Each row is one of 9 crystals of space group P31m that contain phosphorus, and the columns give its density, lattice parameter c, mean nearest-neighbour distance and formation energy as calculated with SevenNet-l3i5 using SevenNet.

| crystal | density (g/cm³) | c (Å) | mean nearest-neighbour distance (Å) | formation energy (eV/atom) |
|---|---|---|---|---|
| Al6AsP5 | 2.6 | 6.41 | 2.3859 | -0.6146 |
| Al6As5P | 3.4 | 6.58 | 2.4381 | -0.5210 |
| Al6Sb3As2P | 3.7 | 6.94 | 2.5060 | -0.3057 |
| Mg3Si2GeP6 | 2.4 | 6.58 | 2.3013 | -0.2552 |
| In6SbAs3P2 | 5.1 | 7.13 | 2.6449 | -0.2211 |
| Ga6Sb3As2P | 5.1 | 6.88 | 2.4883 | -0.2093 |
| Zn3Si2GeP6 | 3.5 | 6.29 | 2.2768 | -0.1930 |
| In6Sb3As2P | 5.3 | 7.40 | 2.6895 | -0.1602 |
| B6Sb3As2P | 5.5 | 5.79 | 2.0828 | 0.1866 |

B6Sb3As2P has the highest formation energy, 0.1866 eV/atom, and Al6AsP5 the lowest, -0.6146 eV/atom. Crystals with a higher density mostly have a higher formation energy as well. An exception is Al6As5P: its density is higher than that of Mg3Si2GeP6 (3.4 g/cm³ against 2.4 g/cm³), yet its formation energy is lower (-0.5210 eV/atom against -0.2552 eV/atom). Likewise, In6SbAs3P2 has a higher density than Zn3Si2GeP6 (5.1 g/cm³ and 3.5 g/cm³), while its formation energy is lower (-0.2211 eV/atom and -0.1930 eV/atom).